**Band gaps for a set of crystals of three elements**

Below are the band gaps of 18 crystals of three elements. They come from PBE0 calculations in the unnamed plane-wave code. The crystal structures were relaxed with r2SCAN beforehand. Unlike the other columns, the mean atomic mass needs no calculation. The formula gives it.

```json
[
  {"crystal": "MgZnO2", "structure": "C2/m", "mean atomic mass (u)": 30.42, "band gap (eV)": 4.60},
  {"crystal": "YPO4", "structure": "I4_1/amd", "mean atomic mass (u)": 30.65, "band gap (eV)": 8.60},
  {"crystal": "NbAlO4", "structure": "Cmc2_1", "mean atomic mass (u)": 30.65, "band gap (eV)": 5.33},
  {"crystal": "NbAlO4", "structure": "Pbcn", "mean atomic mass (u)": 30.65, "band gap (eV)": 4.99},
  {"crystal": "Sc3GaN4", "structure": "P4/mmm", "mean atomic mass (u)": 32.58, "band gap (eV)": 1.96},
  {"crystal": "NaNbO3", "structure": "R-3", "mean atomic mass (u)": 32.78, "band gap (eV)": 6.43},
  {"crystal": "Zr3GeO8", "structure": "Pmmm", "mean atomic mass (u)": 39.52, "band gap (eV)": 3.26},
  {"crystal": "Zn2SnO4", "structure": "Imma", "mean atomic mass (u)": 44.78, "band gap (eV)": 3.53},
  {"crystal": "Ge3Sn9O16", "structure": "C222", "mean atomic mass (u)": 55.08, "band gap (eV)": 2.92},
  {"crystal": "Cd2SnO4", "structure": "Imma", "mean atomic mass (u)": 58.22, "band gap (eV)": 2.56},
  {"crystal": "Hf3TiO8", "structure": "P-43m", "mean atomic mass (u)": 59.28, "band gap (eV)": 5.97},
  {"crystal": "Hf3SnO8", "structure": "P-43m", "mean atomic mass (u)": 65.18, "band gap (eV)": 6.51},
  {"crystal": "Sn9Pb3O16", "structure": "C222", "mean atomic mass (u)": 69.50, "band gap (eV)": 1.69},
  {"crystal": "Cd5Se2S3", "structure": "R3m", "mean atomic mass (u)": 81.62, "band gap (eV)": 2.29},
  {"crystal": "GaInAs2", "structure": "P3m1", "mean atomic mass (u)": 83.60, "band gap (eV)": 1.06},
  {"crystal": "Ga2In3As5", "structure": "Imm2", "mean atomic mass (u)": 85.85, "band gap (eV)": 1.20},
  {"crystal": "In5Sb2P3", "structure": "R3m", "mean atomic mass (u)": 91.05, "band gap (eV)": 0.38},
  {"crystal": "GeBi2Te4", "structure": "I-4m2", "mean atomic mass (u)": 143.00, "band gap (eV)": 0.40}
]
```

The band gap ranges from 0.38 eV for In5Sb2P3 to 8.60 eV for YPO4. The mean atomic mass largely runs against the band gap. Crystals with a larger band gap mostly show a lower mean atomic mass.

An exception is Hf3SnO8. Its band gap of 6.51 eV is larger than the 1.96 eV of Sc3GaN4. Its mean atomic mass of 65.18 u is higher than the 32.58 u of Sc3GaN4. The 12 crystals that contain oxygen have a mean band gap of 4.70 eV. The others have a mean of 1.22 eV.